# Calculated defect formation energy and gap between filled and empty levels of point defects in crystals that contain oxygen

The following table contains calculated values of the defect formation energy and gap between filled and empty levels for 11 point defects in crystals that contain oxygen. The calculations were carried out in CP2K 2026.2 with PBEsol.

```
crystal,crystal structure,defect,defect formation energy (eV),gap between filled and empty levels (eV)
ZrHfO4,P-4m2,"Hf vacancy, cell of 23 atoms",16.894,0.210
LiAlO2,P4_12_12,"Al vacancy, cell of 31 atoms",12.903,0.401
SrSiO3,cubic perovskite,"Sr vacancy, cell of 39 atoms",8.512,0.000
LiBO2,P2_1/c,"O vacancy (3-fold site), cell of 31 atoms",5.963,3.592
HfTi3O8,Cmmm,"O vacancy (site 3 of 3), cell of 23 atoms",4.872,0.000
CaH2CClO3,C2/m,"C interstitial, cell of 33 atoms",4.318,1.510
BaSb2O6,P-31m,"O vacancy, cell of 26 atoms",3.157,1.596
HfO2,P2_1/c,"O vacancy (4-fold site), cell of 23 atoms",1.029,1.361
Rb2KTaO8,I-42m,"O vacancy (site 2 of 2), cell of 23 atoms",0.077,3.145
La3Al3N2O6,Cm,"La-on-Al antisite (3-fold site), cell of 28 atoms",-0.485,2.444
AlCuO2,P6_3/mmc,"Al-on-Cu antisite, cell of 32 atoms",-0.675,0.000
```

Within this table, the defect formation energy gives no clear indication of the gap between filled and empty levels. The defect formation energy ranges from −0.675 eV for the Al-on-Cu antisite in AlCuO2 to 16.894 eV for the Hf vacancy in ZrHfO4. Defect energies are for neutral defects, with atoms exchanged with the pure elements.